Unnamed-code calculations with PBE give the volumes per atom of the 8 crystals that contain sulfur listed here. Unlike the other columns, the mean atomic mass is fixed by the formula alone.

| crystal | structure | mean atomic mass (u) | volume per atom (Å³) |
|---|---|---|---|
| ZrHfS3 | Immm | 73.18 | 25.06 |
| TlHg3S2 | P-3m1 | 145.04 | 25.98 |
| RbTlS | R3m | 107.30 | 37.20 |
| GaS3 | Im-3m | 41.48 | 17.51 |
| Zr3S2 | Cmc2_1 | 67.56 | 20.06 |
| ZrHfS3 | P4/mmm | 73.18 | 25.61 |
| PbS | I4/mmm | 119.63 | 27.11 |
| Sn3S5 | R-3m | 64.55 | 23.09 |

Extremes of volume per atom: RbTlS at 37.20 Å³ and GaS3 at 17.51 Å³. Volume per atom and mean atomic mass tend to increase together across the table. One departure: RbTlS exceeds TlHg3S2 in volume per atom (37.20 Å³ against 25.98 Å³), while its mean atomic mass of 107.30 u is lower than the 145.04 u of TlHg3S2. Despite similar volumes per atom, 25.98 Å³ and 25.61 Å³, the mean atomic mass of TlHg3S2 (145.04 u) differs clearly from that of ZrHfS3 (P4/mmm) (73.18 u).